**Calculated mean nearest-neighbour distance and ionisation energy of films with (111) faces**

The table below gives the mean nearest-neighbour distance and ionisation energy of 18 films with (111) faces, all calculated with PBEsol in VASP.

| crystal | crystal structure | film | mean nearest-neighbour distance (Å) | ionisation energy (eV) |
|---|---|---|---|---|
| Li2O(111) | antifluorite | 13.2 Å | 1.9832 | 3.948 |
| Na3LiO2(111) | – | 13 Å, Li at the surface | 2.3710 | 4.284 |
| Ge3Br(111) | – | 10 Å, H-capped, Br at the surface | 2.3827 | 5.392 |
| Na3AgO2(111) | – | 13 Å, Ag at the surface | 2.3890 | 4.465 |
| Ge4Br(111) | – | 13 Å, H-capped, Br at the surface | 2.3977 | 5.398 |
| PbF2(111) | fluorite | 6.8 Å | 2.4100 | 6.490 |
| EuF2(111) | fluorite | 6.6 Å | 2.4357 | 1.844 |
| SrF2(111) | fluorite | 6.6 Å | 2.4661 | 7.707 |
| Li2Se(111) | antifluorite | 17.2 Å | 2.5562 | 4.531 |
| Cs2HfCl6(111) | Fm-3m | 11.9 Å | 2.6939 | 6.819 |
| Mg2Ge(111) | – | 11 Å, Mg at the surface | 2.7176 | 3.356 |
| Li2Te(111) | antifluorite | 11.3 Å | 2.7550 | 4.543 |
| Na2S(111) | – | 11 Å, Na at the surface | 2.8016 | 4.064 |
| Cs2SeBr6(111) | Fm-3m | 18.5 Å | 2.8341 | 6.128 |
| Mg2Pb(111) | antifluorite | 4.0 Å | 2.9162 | 3.623 |
| Cs2ZrI6(111) | Fm-3m | 6.7 Å | 3.0755 | 5.709 |
| Cs2SnI6(111) | Fm-3m | 6.7 Å | 3.0946 | 5.694 |
| Cs2TeI6(111) | Fm-3m | 20.1 Å | 3.1732 | 5.649 |

SrF2(111) has the highest ionisation energy in the table, at 7.707 eV, and EuF2(111) the lowest, at 1.844 eV. As far as this table goes, knowing the mean nearest-neighbour distance of a crystal tells you little about its ionisation energy. The mean ionisation energy is 6.000 eV for the 5 crystals that contain caesium and 4.588 eV for all the others.